**Calculation of surface energy and mean nearest-neighbour distance for films with (100) faces**

This table contains 11 films with (100) faces. Their surface energy and mean nearest-neighbour distance were computed in CP2K with PBE.

| crystal | crystal structure | film | surface energy (J/m²) | mean nearest-neighbour distance (Å) |
|---|---|---|---|---|
| CdPtPb(100) | P4/nmm | 9.5 Å | 0.53 | 2.7777 |
| Li2Au5(100) | C2/m | 9.4 Å | 0.61 | 2.7348 |
| ZnAl4Pd(100) | I422 | 12.4 Å | 1.04 | 2.5680 |
| LaIr2As2(100) | P4/nmm | 6.5 Å | 1.05 | 2.6095 |
| ZrSiS(100) | P4/nmm | 5.3 Å | 1.76 | 2.5552 |
| AlNiCu(100) | I4mm | 7.3 Å | 1.87 | 2.4570 |
| RuAs2(100) | Pnnm | 10.9 Å | 1.93 | 2.4299 |
| ScTaO4(100) | Cmmm | 10.1 Å | 2.08 | 1.9356 |
| YNi2B2C(100) | I4/mmm | 3.5 Å | 2.10 | 1.8113 |
| NbAs(100) | I4_1md | 8.6 Å | 2.24 | 2.5901 |
| OsB2(100) | Pmmn | 4.3 Å | 2.79 | 1.8778 |

- The mean nearest-neighbour distance ranges from 1.8113 Å for YNi2B2C(100) to 2.7777 Å for CdPtPb(100).
- Where the mean nearest-neighbour distance is larger, the surface energy is mostly lower.
- This tendency is not followed by NbAs(100) and AlNiCu(100). Although NbAs(100) has the larger mean nearest-neighbour distance (2.5901 Å, compared with 2.4570 Å for AlNiCu(100)), its surface energy of 2.24 J/m² is higher than the 1.87 J/m² of AlNiCu(100).
- The mean nearest-neighbour distance is nearly the same for LaIr2As2(100) (2.6095 Å) and NbAs(100) (2.5901 Å), but the surface energy differs clearly: 1.05 J/m² against 2.24 J/m².